Calculations with AM05 in SIESTA provided the mean nearest-neighbour distance, density and band gap of the 13 crystals that contain potassium collected in the following table.

```
crystal    structure  mean nearest-neighbour distance (Å)  density (g/cm³)  band gap (eV)
CsK3Au4        Im-3m                                3.451             6.81            0.0
KAu        CsCl type                                3.367             6.67            0.0
KCaZrNbO6      F-43m                                2.164             4.50            2.2
KMgBi         P4/nmm                                3.226             4.48            0.5
KCdI2Br       P4/mmm                                3.094             4.16            0.0
CsK2Bi       Heusler                                3.804             4.12            0.4
KSnI2Br       P4/mmm                                3.238             3.69            0.2
KLaC2O6           Cm                                1.552             3.64            4.0
KMgSb         P4/nmm                                3.157             3.22            1.4
K4HgAs2         R-3m                                2.999             3.18            0.9
KNaTiO3         C2/c                                2.076             3.01            3.7
K2GeSnCl6         Pm                                2.629             2.67            2.6
KF         rock salt                                2.681             2.50            6.2
```

Among the crystals in the table, 3 contain oxygen. Their mean band gap is 3.3 eV, compared with 1.2 eV for the remainder. The band gap and the mean nearest-neighbour distance vary largely in opposite directions: a larger band gap usually coincides with a smaller mean nearest-neighbour distance.

A counterexample is provided by CsK2Bi and KCdI2Br. With a band gap of 0.4 eV, CsK2Bi exceeds the 0.0 eV of KCdI2Br in this respect, yet its mean nearest-neighbour distance is larger: 3.804 Å, as opposed to 3.094 Å for KCdI2Br. In the comparison of KF with KCaZrNbO6, the expected relation is again not observed: KF shows the larger band gap (6.2 eV versus 2.2 eV), and yet its mean nearest-neighbour distance of 2.681 Å is larger than the value of 2.164 Å for KCaZrNbO6.